Consider 9 crystals with the zinc-blende structure. For each of them, longitudinal speed of sound and band gap were calculated with LAK, using VASP, and the results are collected in the table.

```
crystal,longitudinal speed of sound (km/s),band gap (eV)
BN,16.42,5.5
SiC,12.51,2.2
BP,11.82,1.8
AlP,8.46,2.4
SiGe,6.67,1.2
GaP,6.23,2.3
SiSn,5.25,1.0
InP,5.06,1.3
HgS,3.23,0.0
```

- Reading down the column, BN has the largest band gap, 5.5 eV, and HgS the smallest, 0.0 eV.
- Longitudinal speed of sound and band gap tend to move together here, a higher longitudinal speed of sound mostly coming with a larger band gap.
- Compare SiC with AlP. With 12.51 km/s against 8.46 km/s, SiC has the higher longitudinal speed of sound, and still its band gap is smaller: 2.2 eV against 2.4 eV.